## Band gaps for a set of crystals of two elements

Calculations with HSE06, carried out in VASP 6.6.1, give the band gaps of the 15 crystals of two elements listed below. The crystal structures had been relaxed beforehand with PBE. No calculation is needed for the mean atomic mass, which is given by the formula.

```
crystal               mean atomic mass (u)  band gap (eV)
Ag2Te (antifluorite)                   114          0.000
InN (NiAs type)                         64          0.000
LaBi (rock salt)                       174          0.000
Pd3Sn (Cu3Au type)                     109          0.000
TaAs (rock salt)                       128          0.000
CoSb3 (Im-3)                           106          0.634
SiGe2 (Pmn2_1)                          58          1.086
MnP4 (P-1)                              36          1.644
BAs (zinc blende)                       43          1.891
Na2Te (Pnma)                            58          2.351
K2Te (antifluorite)                     69          2.878
YbS (rock salt)                        103          3.016
TiO2 (C2/m)                             27          4.217
Li2S (antifluorite)                     15          4.377
LaCl3 (P6_3/m)                          61          5.780
```

A tendency can be seen for the mean atomic mass to be lower in crystals whose band gap is larger. Compared with SiGe2, YbS has the larger band gap (3.016 eV against 1.086 eV). Even so, its mean atomic mass is higher: 103 u against 58 u.